Films with (001) faces that contain iron: surface energy, maximum atomic spin moment and density of states near the Fermi level

For 9 films with (001) faces that contain iron, the table gives the surface energy, maximum atomic spin moment and density of states near the Fermi level obtained from PBEsol calculations in Quantum ESPRESSO 7.5.

```
crystal          crystal structure    film  surface energy (J/m²)  max. spin moment of an atom (μB)  DOS within 0.2 eV of the Fermi level (states/eV per atom)
MgFe2O3(001)                I4/mmm  19.3 Å                    1.0                              3.36                                                      0.449
Fe2MoB4(001)                  Immm  12.5 Å                    2.7                              1.58                                                      0.514
CrAl2FeGe2(001)              P-4m2   5.7 Å                    1.5                              2.03                                                      0.657
Fe2CoNi(001)                  Cmcm   4.0 Å                    2.3                              2.84                                                      0.822
FeNi(001)                     C2/m  12.8 Å                    2.8                              2.86                                                      0.892
FeMoSi2(001)                  P2_1   4.7 Å                    2.6                              1.88                                                      0.893
Fe2Co(001)                    Fmmm   5.9 Å                    2.9                              2.68                                                      0.967
FeCo5(001)                    P2/m  12.0 Å                    2.5                              2.47                                                      1.030
MnFe2(001)                    Fmmm   5.9 Å                    3.0                              2.22                                                      1.419
```

The density of states near the Fermi level and the surface energy tend to rise together: crystals with a higher density of states near the Fermi level mostly show a higher surface energy. The tendency does not hold for FeCo5(001) and FeNi(001). Of the two, FeCo5(001) has the higher density of states near the Fermi level (1.030 states/eV per atom against 0.892 states/eV per atom), while its surface energy is lower: 2.5 J/m² against 2.8 J/m². The highest surface energy in the table belongs to MnFe2(001) (3.0 J/m²), the lowest to MgFe2O3(001) (1.0 J/m²).